# Net spin moments per atom for a set of crystals of space group P4/mmm that contain oxygen

Here we list net spin moments per atom for 9 crystals of space group P4/mmm that contain oxygen. The calculations used PBE and were run in SIESTA. The structures used here come from an earlier relaxation with PBEsol. Note on mean atomic mass: it is derived from the formula alone.

```json
[
  {"crystal": "SrCaMn2O6", "net moment per atom (μB)": 0.60, "mean atomic mass (u)": 33.4},
  {"crystal": "Sr2TiMnO6", "net moment per atom (μB)": 0.30, "mean atomic mass (u)": 37.4},
  {"crystal": "Sr2VMnO6", "net moment per atom (μB)": 0.28, "mean atomic mass (u)": 37.7},
  {"crystal": "BaCaCr2O6", "net moment per atom (μB)": 0.40, "mean atomic mass (u)": 37.7},
  {"crystal": "Sr2TiRuO6", "net moment per atom (μB)": 0.00, "mean atomic mass (u)": 42.0},
  {"crystal": "Sr4Fe3WO12", "net moment per atom (μB)": 0.57, "mean atomic mass (u)": 44.7},
  {"crystal": "La3Al2FeO9", "net moment per atom (μB)": 0.16, "mean atomic mass (u)": 44.7},
  {"crystal": "Sr2ZrRuO6", "net moment per atom (μB)": 0.00, "mean atomic mass (u)": 46.4},
  {"crystal": "Sr2HfRuO6", "net moment per atom (μB)": 0.00, "mean atomic mass (u)": 55.1}
]
```

Mean net spin moment per atom: 0.00 μB for the 3 crystals that contain ruthenium, 0.39 μB for the others. Sorting by net spin moment per atom roughly reverses the order by mean atomic mass. Crystals with a larger net spin moment per atom mostly have a lower mean atomic mass. One exception is Sr4Fe3WO12. It has a larger net spin moment per atom than Sr2VMnO6 (0.57 μB against 0.28 μB), but its mean atomic mass is higher (44.7 u against 37.7 u).